For 12 crystals that contain aluminium, formation energy and volume per atom were calculated with r2SCAN using the unnamed code and are tabulated below. The formula alone gives the mean atomic mass. It is not a calculated result.

\begin{tabular}{lrrrr}
\hline
crystal & structure & formation energy (eV/atom) & mean atomic mass (u) & volume per atom (Å³) \\
\hline
LiAlO2 & P6\_3/mmc & -2.7318 & 16.48 & 9.70 \\
AlGaO3 & cubic perovskite & -1.6882 & 28.94 & 9.51 \\
VAl3 & I4/mmm & -0.3408 & 32.97 & 14.44 \\
Al2CoNi & Heusler & -0.6225 & 42.90 & 11.70 \\
Zn2AlAgSO3 & Cm & -1.5676 & 43.21 & 13.82 \\
Al3Ga2InP6 & Pm & -0.5969 & 43.42 & 21.25 \\
TaAl5 & R32 & -0.2114 & 52.64 & 15.95 \\
Zr3TiAl3Ga & Pm & -0.4812 & 59.03 & 18.31 \\
Al4Ag3 & I4/mmm & -0.0138 & 61.65 & 16.42 \\
TiTaAl2 & C2/m & -0.3764 & 70.70 & 16.24 \\
Ta2Al3Ni & P6\_3/mmc & -0.5330 & 83.59 & 14.58 \\
Ta3Al5 & P4/mmm & -0.2777 & 84.72 & 16.15 \\
\hline
\end{tabular}

Of all entries, Al4Ag3 has the highest formation energy and LiAlO2 the lowest formation energy, at −0.0138 eV/atom and −2.7318 eV/atom. Where the formation energy is higher, the mean atomic mass is mostly higher as well. Compared with Ta2Al3Ni, TaAl5 has the higher formation energy (−0.2114 eV/atom against −0.5330 eV/atom), yet its mean atomic mass of 52.64 u is lower than the 83.59 u of Ta2Al3Ni. Averaged over the 3 crystals that contain oxygen, the formation energy is −1.9959 eV/atom. Over the others it is −0.3837 eV/atom.